The following table gives the surface energy, work function and density of states near the Fermi level of 17 films with (010) faces that contain platinum, as calculated with PBE in VASP.

| crystal | crystal structure | film | surface energy (J/m²) | work function (eV) | DOS within 0.2 eV of the Fermi level (states/eV per atom) |
|---|---|---|---|---|---|
| HgPd2Pt(010) | C2/m | 4.4 Å | 1.24 | 4.78 | 1.405 |
| NiPtSn2(010) | Pnnm | 14.2 Å | 0.95 | 4.25 | 0.517 |
| PtRu2(010) | Immm | 7.6 Å | 2.79 | 4.97 | 1.472 |
| NiPtGe2(010) | P2_1/m | 3.6 Å | 0.89 | 4.88 | 0.467 |
| NbPt2(010) | Immm | 9.9 Å | 2.66 | 4.65 | 0.895 |
| Pd3Pt2(010) | Immm | 7.9 Å | 1.65 | 5.26 | 2.035 |
| PdPtSiGe(010) | Pmc2_1 | 6.2 Å | 1.60 | 4.76 | 0.520 |
| TiAl2CoPt2(010) | Amm2 | 3.9 Å | 1.72 | 3.93 | 0.694 |
| CuPtSn2(010) | Pnnm | 14.3 Å | 0.82 | 4.32 | 0.515 |
| PtOsO4(010) | Cmmm | 6.4 Å | 0.62 | 6.60 | 0.523 |
| FeCo2Pt3(010) | C2/m | 5.7 Å | 2.14 | 5.04 | 1.232 |
| Fe3CoNiPt(010) | Amm2 | 5.6 Å | 2.23 | 4.73 | 1.120 |
| Ni2Pt(010) | P2_1/m | 5.3 Å | 2.07 | 4.83 | 1.921 |
| Mg2PdPt(010) | C2/m | 9.0 Å | 1.03 | 3.83 | 0.433 |
| Fe2CoPt(010) | Immm | 6.4 Å | 1.89 | 4.98 | 1.059 |
| VNiPt(010) | Imm2 | 7.3 Å | 2.68 | 4.55 | 1.325 |
| Cu2Pt(010) | Immm | 9.2 Å | 1.60 | 4.99 | 0.576 |

The surface energy ranged from 0.62 J/m² for PtOsO4(010) to 2.79 J/m² for PtRu2(010). The density of states near the Fermi level and the surface energy tended to rise together: where the density of states near the Fermi level was higher, the surface energy was usually higher as well. An exception to this tendency was Pd3Pt2(010): its density of states near the Fermi level was higher than that of NbPt2(010) (2.035 states/eV per atom against 0.895 states/eV per atom), yet its surface energy was lower (1.65 J/m² against 2.66 J/m²). A further exception was HgPd2Pt(010), which had a higher density of states near the Fermi level than TiAl2CoPt2(010) (1.405 states/eV per atom against 0.694 states/eV per atom), yet its surface energy of 1.24 J/m² was lower than that of TiAl2CoPt2(010), at 1.72 J/m². A similar density of states near the Fermi level did not imply a similar surface energy: PdPtSiGe(010) and PtOsO4(010), with 0.520 states/eV per atom and 0.523 states/eV per atom, had a surface energy of 1.60 J/m² and 0.62 J/m² respectively.